For this table we calculated the minimum direct gaps of 8 crystals that contain lithium, using GLLB-SC as implemented in GPAW. Before these calculations, the crystal structures had been relaxed with PBE. Mean atomic masses are taken from the formulas and are not part of the calculated output.

```
crystal            structure  minimum direct gap (eV)  mean atomic mass (u)
LiAgGeO3                Pmm2                      2.5                 39.24
Li3N                  P6/mmm                      2.8                  8.71
Li3P                  P6/mmm                      2.9                 12.95
Li7AuO4                 R-3m                      5.1                 25.80
Li2Te           antifluorite                      5.2                 47.16
Li2Se           antifluorite                      5.8                 30.95
NaLi3Ta2Nb2O12            Cm                      6.1                 39.18
K2Li3GaO4             P2_1/c                      6.8                 23.27
```

We see no clear connection between minimum direct gap and mean atomic mass across these crystals. Although Li7AuO4 and Li2Te match closely in minimum direct gap, at 5.1 eV and 5.2 eV, they differ clearly in mean atomic mass, at 25.80 u and 47.16 u.